### Films with (100) faces: calculated work function and density of states near the Fermi level

The work function and density of states near the Fermi level given below for 8 films with (100) faces come from calculations with AM05 in SIESTA. Before the calculations, the structures were relaxed with a different method, r2SCAN.

| crystal | crystal structure | film | work function (eV) | DOS within 0.2 eV of the Fermi level (states/eV per atom) |
|---|---|---|---|---|
| ZrHfN(100) | Cmmm | 11.2 Å | 2.9 | 0.713 |
| ZrNiP2(100) | P4/nmm | 7.2 Å | 4.3 | 0.647 |
| LaPd2Sb2(100) | P4/nmm | 4.6 Å | 4.1 | 0.590 |
| TiWO4(100) | I-4m2 | 5.8 Å | 4.1 | 0.538 |
| In4CuAg(100) | I422 | 10.2 Å | 3.7 | 0.443 |
| Cu5Pt(100) | C2/m | 5.2 Å | 4.4 | 0.393 |
| AlAg8(100) | I4/mmm | 8.5 Å | 4.0 | 0.315 |
| Hf6CN5(100) | C2/m | 6.8 Å | 2.1 | 0.263 |

At one end of the range sits ZrHfN(100), whose density of states near the Fermi level is 0.713 states/eV per atom, and at the other end sits Hf6CN5(100), with 0.263 states/eV per atom. We see no clear connection between the density of states near the Fermi level and the work function among these crystals.